### Computed density of states near the Fermi level, formation energy and band gap, crystals that contain cadmium

I ran MS2 calculations in VASP for 9 crystals that contain cadmium and collected their density of states near the Fermi level, formation energy and band gap in the table below.

| crystal | structure | DOS within 0.2 eV of the Fermi level (states/eV per atom) | formation energy (eV/atom) | band gap (eV) |
|---|---|---|---|---|
| CdGeSe2 | P4/mmm | 0.1 | -0.317 | 0.0 |
| Li2MgCd | Heusler | 0.3 | -0.166 | 0.0 |
| CdPbSe2 | P4/mmm | 0.1 | -0.445 | 0.0 |
| CdNi2Ru | Heusler | 0.9 | 0.332 | 0.0 |
| Cd3Pd2 | P-3m1 | 0.4 | -0.264 | 0.0 |
| Mg2TlCd | F-43m | 0.4 | 0.026 | 0.0 |
| CdSnSe2 | P4/mmm | 0.2 | -0.430 | 0.0 |
| Cd2Pt | antifluorite | 0.3 | -0.138 | 0.0 |
| CaCd2 | I4/mmm | 0.4 | -0.240 | 0.0 |

I get the highest formation energy for CdNi2Ru, at 0.332 eV/atom, and the lowest formation energy for CdPbSe2, at -0.445 eV/atom. As a rule in this table, a higher formation energy goes together with a higher density of states near the Fermi level.

One pair that does not fit is Cd2Pt (formation energy -0.138 eV/atom, density of states near the Fermi level 0.3 states/eV per atom) and Cd3Pd2 (formation energy -0.264 eV/atom, density of states near the Fermi level 0.4 states/eV per atom). The formation energy of Cd2Pt is higher, and still its density of states near the Fermi level is lower. The formation energy drops steadily down the group: CdGeSe2 -0.317 eV/atom, CdSnSe2 -0.430 eV/atom, CdPbSe2 -0.445 eV/atom.